A table of density and lattice parameter b for crystals of space group P1 that contain sulfur

For 11 crystals of space group P1 that contain sulfur, the density and lattice parameter b were computed with PBE in CP2K, and the results appear in the table.

```
crystal,density (g/cm³),b (Å)
Ge2SnS2O4,3.867,5.9828
HfSnSe2S2,6.319,6.5961
GeSnSb4S8,3.777,6.3950
SiGeS3O,2.658,5.7148
Ge2SnS5O,3.334,6.2412
Hf2Sn2SeS7,5.812,6.4627
CsRbSb4S8,3.762,6.7529
Hf2Sn2TeSe2S5,5.508,7.4578
SiGeSO3,2.822,5.1293
ZrHfSe2S2,4.184,6.8586
Ge2SnS4O2,3.429,5.9603
```

The largest lattice parameter b belonged to Hf2Sn2TeSe2S5 (7.4578 Å), the smallest to SiGeSO3 (5.1293 Å). Broadly, the crystals with the higher densities were also those with the larger lattice parameters b.

Not every pair followed this tendency. Ge2SnS2O4 had the higher density (3.867 g/cm³ against 3.762 g/cm³ for CsRbSb4S8), yet its lattice parameter b was smaller: 5.9828 Å against 6.7529 Å. Averaged over the 5 crystals that contain oxygen, the lattice parameter b came to 5.8057 Å. For the others it was 6.7538 Å.